Outward shift of the neighbours and maximum shift of a host atom across a set of indium vacancies

The 15 indium vacancies in the following table are characterised by their outward shift of the neighbours and maximum shift of a host atom, each value being the result of a calculation with PBEsol in the unnamed code.

| crystal | crystal structure | defect | mean outward shift of neighbours (Å) | max. shift of a host atom (Å) |
|---|---|---|---|---|
| In2SnTe | I-42d | In vacancy, cell of 31 atoms | -0.37 | 0.8 |
| In4SbAs3 | Cm | In vacancy (site 5 of 6), cell of 31 atoms | -0.43 | 0.7 |
| Ga4In3Sb6As | Cm | In vacancy (site 3 of 3), cell of 27 atoms | -0.52 | 0.6 |
| InAlSb2 | R3m | In vacancy, cell of 27 atoms | -0.48 | 0.6 |
| Ga3In4As7 | R3m | In vacancy (site 2 of 4), cell of 41 atoms | -0.44 | 0.5 |
| AlIn5As6 | Cm | In vacancy (site 2 of 5), cell of 35 atoms | -0.41 | 0.5 |
| AlGaIn4As6 | Cm | In vacancy (site 2 of 2), cell of 35 atoms | -0.34 | 0.5 |
| In3SbAsP | Imm2 | In vacancy (next to 2 As and 2 P), cell of 29 atoms | -0.30 | 0.4 |
| Al2In2AsP3 | Cm | In vacancy (site 2 of 2), +0.5% biaxial strain in the (001) plane, cell of 47 atoms | -0.21 | 0.4 |
| In4CuAg | I422 | In vacancy, cell of 23 atoms | -0.05 | 0.3 |
| AlIn3N4 | P3m1 | In vacancy (site 3 of 3), cell of 31 atoms | 0.15 | 0.2 |
| YInN2 | P4/mmm | In vacancy, cell of 31 atoms | 0.20 | 0.2 |
| InCu3O2 | R-3m | In vacancy, cell of 23 atoms | -0.11 | 0.1 |
| InAg6Sn | P4/mmm | In vacancy, cell of 31 atoms | -0.04 | 0.1 |
| RbIn2Au4 | I4/mcm | In vacancy, cell of 27 atoms | -0.04 | 0.1 |

A tendency can be seen between the two properties, in that a larger outward shift of the neighbours usually comes with a smaller maximum shift of a host atom. The tendency does not hold everywhere. Compared with the In vacancy in Ga3In4As7, the In vacancy in In2SnTe has the larger outward shift of the neighbours (-0.37 Å against -0.44 Å) but a maximum shift of a host atom that is larger, 0.8 Å against 0.5 Å. Grouping the crystals shows a mean outward shift of the neighbours of -0.38 Å for the 7 that contain arsenic, set against -0.09 Å for all the others.